Listed here are 8 crystals that contain bromine with their volume per atom, density, Debye temperature and Poisson's ratio, each obtained from a PBEsol calculation in Quantum ESPRESSO.

\begin{tabular}{lrrrrr}
\hline
crystal & structure & volume per atom (Å³) & density (g/cm³) & elastic Debye temperature (K) & Poisson's ratio \\
\hline
K2PtI2Br2 & Cmmm & 35.641 & 4.6 & 118 & 0.2678 \\
In2IBr & C2/m & 32.524 & 5.6 & 141 & 0.2945 \\
CaMgAsBr & Pmm2 & 31.630 & 2.9 & 138 & 0.3988 \\
Cu2HgBr4 & I-42m & 26.572 & 5.8 & 119 & 0.3422 \\
CuBr & zinc blende & 21.720 & 5.5 & 179 & 0.3985 \\
Cu4BrCl3 & P-43m & 19.270 & 4.7 & 192 & 0.4148 \\
K2IBrO6 & R3m & 16.950 & 3.7 & 259 & 0.2246 \\
ScV2BrN2 & P-6m2 & 12.614 & 5.6 & 506 & 0.3132 \\
\hline
\end{tabular}

For Debye temperature, the range runs from 118 K for K2PtI2Br2 up to 506 K for ScV2BrN2. As a rule, a larger volume per atom goes along with a lower Debye temperature in this table. For In2IBr and Cu2HgBr4, things go the other way: In2IBr leads in volume per atom with 32.524 Å³ against 26.572 Å³, but its Debye temperature is higher, at 141 K compared with 119 K.